# Ionisation energy, minimum direct gap and electron affinity of films with (100) faces, calculated values

This brief covers 17 films with (100) faces. Their ionisation energy, minimum direct gap and electron affinity, as listed in the table, were calculated with LDA in GPAW. The crystal structures had been relaxed beforehand with PBEsol.

```
crystal           crystal structure                     film  ionisation energy (eV)  minimum direct gap (eV)  electron affinity (eV)
Ca2ZrGeB2P2(100)                  –   8 Å, Zr at the surface                   3.433                      0.3                   3.149
Si3GeSn2(100)                 I-4m2          8.3 Å, H-capped                   4.494                      0.9                   3.638
Ga5Sb3As2(100)                    –   8 Å, As at the surface                   4.893                      0.7                   4.198
AlGa2As2N(100)                I-4m2                    3.7 Å                   4.946                      0.4                   4.522
LiCuBr2(100)                 Pmn2_1                    6.0 Å                   4.992                      2.3                   2.745
LiBiTeSe(100)                Pmn2_1                    4.5 Å                   5.071                      1.2                   3.902
NaHS(100)                         –  11 Å, Na at the surface                   5.174                      2.8                   2.409
Zn2TeSe(100)                 Pmn2_1                    8.3 Å                   5.764                      2.0                   3.783
AlGa2P3(100)                   Imm2                    3.9 Å                   5.920                      2.0                   4.029
Zn3Se2S(100)                 Cmc2_1                   17.6 Å                   5.993                      1.8                   4.221
Hf3Ti2O10(100)                    –   9 Å, Ti at the surface                   6.284                      1.4                   4.852
LiGaO2(100)                  Pna2_1                    5.4 Å                   6.303                      3.4                   2.857
AlGa3O6(100)                      –  12 Å, Al at the surface                   7.091                      2.6                   4.539
Al2O3(100)                     C2/m                   22.9 Å                   7.112                      4.6                   2.776
ZnCl2(100)                   Pna2_1                   12.8 Å                   7.323                      3.0                   4.288
Ga2O3(100)                     C2/m                   17.9 Å                   7.380                      2.2                   5.217
AlGaO3(100)                    C2/m                    5.9 Å                   7.604                      3.1                   4.543
```

Among the crystals listed, Al2O3(100) has the largest minimum direct gap (4.6 eV) and Ca2ZrGeB2P2(100) the smallest (0.3 eV). Crystals with a higher ionisation energy tend to have a larger minimum direct gap as well. The tendency does not hold for Hf3Ti2O10(100) compared with LiCuBr2(100). Although the ionisation energy of Hf3Ti2O10(100) is higher, 6.284 eV as opposed to 4.992 eV, its minimum direct gap of 1.4 eV is smaller than the 2.3 eV of LiCuBr2(100). Of the crystals listed, 6 contain oxygen. Their mean minimum direct gap is 2.9 eV, while that of the others is 1.6 eV.